For 13 crystals of space group Pmn2_1 that contain oxygen I computed the density and volume per atom with PET-OMat-S in UPET. The table gives the results.

\begin{tabular}{lrr}
\hline
crystal & density (g/cm³) & volume per atom (Å³) \\
\hline
AlHO2 & 3.416 & 7.3 \\
V3O2F4 & 3.972 & 12.1 \\
VMnO4 & 4.271 & 11.0 \\
CdSO4 & 4.414 & 13.1 \\
ScNbO4 & 4.663 & 12.0 \\
Li3TaO4 & 4.741 & 11.6 \\
TiGeO4 & 4.988 & 10.2 \\
GaHO2 & 5.155 & 8.3 \\
SnSiO4 & 5.699 & 10.2 \\
InHO2 & 5.875 & 10.4 \\
GeSnO4 & 6.329 & 11.2 \\
ZrHfO4 & 7.165 & 12.9 \\
TaTeO & 9.903 & 18.1 \\
\hline
\end{tabular}

At the top of the range in volume per atom is TaTeO with 18.1 Å³, at the bottom AlHO2 with 7.3 Å³. I find no clear link between the volume per atom and the density in this set. I obtain the density by dividing the mean atomic mass (in u) by the volume per atom (in Å³) and multiplying by 1.6605, which gives g/cm³. Split by whether they contain hydrogen, the crystals give mean volumes per atom of 8.7 Å³ (the 3 that do) and 12.2 Å³ (the rest).